### Effective hole mass and band gap calculated for crystals of space group P3m1 that contain sulfur

The following table gives the effective hole mass and band gap of 14 crystals of space group P3m1 that contain sulfur, as calculated in VASP with PBE. The mean atomic mass column follows from the chemical formula and does not depend on the calculations.

```
crystal,hole mass (mₑ),mean atomic mass (u),band gap (eV)
Li4S3O,1.19,17,0.582
RbLiSO,2.64,35,0.884
NaLiSeS,1.33,35,0.650
Mg3Se2S,0.59,44,2.590
Mg2ZnCdS4,0.59,44,1.919
CsLiS2,2.08,51,1.040
Be3Cd3Se2S4,0.53,54,0.966
Zn3CdS4,0.49,55,1.503
Mg2Zn4Se5S,0.39,61,1.472
Mg2PbSeS2,1.15,66,1.570
MgHgS2,0.32,72,0.762
Zn2Pb2TeS3,0.64,96,0.880
ZnPb2Te2S,0.52,128,0.933
Pb8Te3Se4S,0.93,149,0.987
```

At the upper end of the band gap values is Mg3Se2S, with 2.590 eV. At the lower end is Li4S3O, with 0.582 eV. In this table, the band gap and the effective hole mass show no clear relation to each other.